**Point defects in crystals that contain oxygen and their maximum shift of a host atom and outward shift of the neighbours**

The maximum shift of a host atom and outward shift of the neighbours were calculated for 19 point defects in crystals that contain oxygen. The method is PBE. The program is VASP.

\begin{tabular}{lrrrr}
\hline
crystal & crystal structure & defect & max. shift of a host atom (Å) & mean outward shift of neighbours (Å) \\
\hline
MgZn2O3 & P3m1 & Zn vacancy (site 4 of 4), cell of 35 atoms & 0.32 & 0.28 \\
NaCoO2 & R-3m & Co vacancy, cell of 27 atoms & 0.23 & 0.22 \\
MgZn3O4 & P3m1 & Zn vacancy (site 1 of 3), cell of 31 atoms & 0.30 & 0.19 \\
Lu2TaNbO8 & P2 & Lu vacancy (site 2 of 2), cell of 23 atoms & 0.31 & 0.17 \\
NaO & P-62m & Na vacancy (site 2 of 2), cell of 35 atoms & 0.20 & 0.16 \\
KBe2BO3F2 & R32 & B vacancy, cell of 35 atoms & 0.10 & 0.10 \\
Mg2TiO4 & Imma & Mg-on-Ti antisite, cell of 28 atoms & 0.12 & 0.09 \\
ZrHfTi2O8 & Cmm2 & Zr-on-Ti antisite (site 2 of 2), cell of 24 atoms & 0.13 & 0.09 \\
Li2CuO2 & Immm & Li-on-Cu antisite, cell of 25 atoms & 0.08 & 0.04 \\
TaSbO5 & C2/m & Ta-on-Sb antisite, cell of 28 atoms & 0.06 & 0.00 \\
Mg2Zr3O8 & P6\_3mc & Zr-on-Mg antisite (4-fold site), cell of 26 atoms & 0.36 & -0.02 \\
Y2TaNbO8 & P2 & Nb-on-Y antisite (site 2 of 2), cell of 24 atoms & 0.31 & -0.03 \\
ScAlGa2O6 & R3 & O vacancy (site 1 of 2), cell of 39 atoms & 0.58 & -0.06 \\
SnO2 & Cmmm & O vacancy (site 2 of 2), −2.4\% biaxial strain in the (110) plane, cell of 23 atoms & 0.16 & -0.07 \\
AlInCdO4 & R3m & In-on-Cd antisite, cell of 28 atoms & 0.12 & -0.07 \\
ScTaO4 & I4\_1md & Ta-on-Sc antisite, cell of 36 atoms & 0.11 & -0.08 \\
Mg5ZnO6 & P-6m2 & O vacancy (site 4 of 4), cell of 35 atoms & 0.21 & -0.08 \\
SiGeO4 & I-4 & O vacancy, cell of 29 atoms & 0.61 & -0.29 \\
Sc2Si2O7 & C2/m & Si-on-Sc antisite, cell of 33 atoms & 0.72 & -0.33 \\
\hline
\end{tabular}

The maximum shift of a host atom and the outward shift of the neighbours show no clear relation in this table.